Here we report calculated defect formation energy, gap between filled and empty levels and maximum shift of a host atom for 13 oxygen interstitials. All values come from PBE calculations run in VASP 6.6.1.

```
crystal     crystal structure                                                                   defect  defect formation energy (eV)  gap between filled and empty levels (eV)  max. shift of a host atom (Å)
SiCO4                  C222_1                                         O interstitial, cell of 25 atoms                           2.1                                     4.976                            0.7
ZrO2                   rutile                                         O interstitial, cell of 25 atoms                           6.4                                     3.655                            0.6
MgO               zinc blende                                         O interstitial, cell of 33 atoms                           1.4                                     3.037                            0.8
CsKBr2                   R-3m                                         O interstitial, cell of 29 atoms                           0.9                                     2.716                            0.5
AlInO3                    R3c                                         O interstitial, cell of 41 atoms                           2.7                                     2.063                            0.5
Ga2O3                    R-3c                                         O interstitial, cell of 41 atoms                           5.9                                     1.771                            0.7
Al2Ga3InN6               P3m1                                         O interstitial, cell of 37 atoms                           0.6                                     1.157                            0.6
SiC                     I-4m2  O interstitial, +1% biaxial strain in the (001) plane, cell of 33 atoms                           1.2                                     1.065                            0.5
MgCd5Se3S3               P3m1                                         O interstitial, cell of 37 atoms                           0.0                                     0.806                            0.6
Mg6SbAs3                   Cm                                         O interstitial, cell of 31 atoms                          -3.2                                     0.587                            1.8
Si                   P6_3/mmc                                         O interstitial, cell of 37 atoms                          -2.5                                     0.421                            0.4
Na3Sb                P6_3/mmc                                         O interstitial, cell of 25 atoms                          -2.1                                     0.407                            1.1
PbSe                rock salt                                         O interstitial, cell of 33 atoms                          -0.3                                     0.394                            0.6
```

The gap between filled and empty levels is largest for the O interstitial in SiCO4 (4.976 eV) and smallest for the O interstitial in PbSe (0.394 eV). As a rule, though not a strict one, the gap between filled and empty levels increases along with the defect formation energy. Compare the O interstitial in Ga2O3 and the O interstitial in MgO. The O interstitial in Ga2O3 has the higher defect formation energy, 5.9 eV against 1.4 eV, yet the gap between filled and empty levels of the O interstitial in Ga2O3, at 1.771 eV, is smaller than the 3.037 eV of the O interstitial in MgO. Splitting the table, we find a mean gap between filled and empty levels of 3.100 eV for the 5 crystals that contain oxygen and of 0.944 eV for all others. Each defect is neutral, and its energy is defined for atoms exchanged with the pure elements.